# Density and band gap across a set of crystals of four elements

Listed below are density and band gap of 9 crystals of four elements. Every value was calculated with PBE using the unnamed plane-wave code.

```
crystal	density (g/cm³)	band gap (eV)
ScAlB2N4 (P-42m)	3.448	2.2
Li3Al2GaO6 (C2/m)	3.881	5.0
Al2In2AsP3 (Pmm2)	3.885	1.2
NaCdAsO4 (Pnma)	4.541	2.2
Ba2SrTi3O9 (Pmm2)	5.536	1.9
CdSn4Te2S3 (R3m)	5.734	0.3
In2Ag3BiO6 (C2/m)	7.223	1.8
SrSn2PbO6 (P4mm)	7.427	1.0
TiNb5Ru7W (Amm2)	10.573	0.0
```

TiNb5Ru7W shows the highest density here (10.573 g/cm³), ScAlB2N4 the lowest (3.448 g/cm³). As a rule, a higher density goes with a smaller band gap in this table. Against the trend, the band gap of Ba2SrTi3O9 (1.9 eV) is larger than that of Al2In2AsP3 (1.2 eV), even though the density of Ba2SrTi3O9 is higher, 5.536 g/cm³ against 3.885 g/cm³. With a density of 3.881 g/cm³ and 3.885 g/cm³, Li3Al2GaO6 and Al2In2AsP3 are close, but their band gap differs clearly, 5.0 eV against 1.2 eV. Usually the band gaps from PBE fall below the measured ones. With PBE, volumes usually come out slightly larger than measured, which makes the densities slightly too low. These calculations say nothing about whether each crystal can be made, and a few exist only on paper.